The following 11 crystals of space group P-62m are shown with longitudinal speed of sound and elastic constant C11. The calculations used PET-MAD-S 1.6 and were run in UPET. The mean atomic mass was not calculated with the other values. It is taken from the formula.

| crystal | mean atomic mass (u) | longitudinal speed of sound (km/s) | C11 (GPa) |
|---|---|---|---|
| YMgAg | 73.7 | 3.65 | 67.39 |
| NaSrSb | 77.5 | 3.85 | 53.98 |
| TaAs | 127.9 | 3.97 | 142.20 |
| NaScAg2As2 | 72.3 | 4.08 | 114.41 |
| ScIrSb | 119.6 | 4.24 | 198.55 |
| TaP | 106.0 | 4.64 | 180.50 |
| Sc6VTe2 | 64.0 | 4.70 | 104.09 |
| NaScAg2P2 | 57.6 | 4.73 | 133.00 |
| Ca3Ag3AsP2 | 64.5 | 4.87 | 119.60 |
| Ga2InAg3C3 | 68.2 | 4.97 | 207.64 |
| TaN | 97.5 | 6.01 | 492.60 |

The longitudinal speed of sound ranges from 3.65 km/s for YMgAg to 6.01 km/s for TaN. Crystals with a higher elastic constant C11 mostly have a higher longitudinal speed of sound too.

TaAs and Sc6VTe2 go against this. The elastic constant C11 of TaAs is higher, 142.20 GPa against 104.09 GPa. Yet its longitudinal speed of sound is lower, 3.97 km/s against 4.70 km/s. The longitudinal speed of sound drops at every step along TaN 6.01 km/s, TaP 4.64 km/s, TaAs 3.97 km/s, where one element moves down its group.